**Table of bulk modulus, band gap and Young's modulus for crystals that contain carbon**

Listed below are 6 crystals that contain carbon with their bulk modulus, band gap and Young's modulus. These are calculated values, obtained with WC in GPAW 26.7.0.

\begin{tabular}{lrrrr}
\hline
crystal & structure & bulk modulus (GPa) & band gap (eV) & Young's modulus (GPa) \\
\hline
Mg2C & antifluorite & 94.56 & 0.71 & 192.16 \\
Cu2CN2 & I4/mmm & 116.44 & 0.32 & 68.88 \\
Si3Ge2C3 & Fmm2 & 158.82 & 0.43 & 280.83 \\
TiC & zinc blende & 174.39 & 0.37 & 97.12 \\
TaC & zinc blende & 235.83 & 0.00 & 220.59 \\
TaC & rock salt & 343.04 & 0.00 & 558.07 \\
\hline
\end{tabular}

The band gap and the bulk modulus tend to move in opposite directions: crystals with a larger band gap mostly show a lower bulk modulus. An exception can be seen in Si3Ge2C3, whose band gap (0.43 eV) is larger than that of Cu2CN2 (0.32 eV), while its bulk modulus (158.82 GPa) is higher than that of Cu2CN2 (116.44 GPa).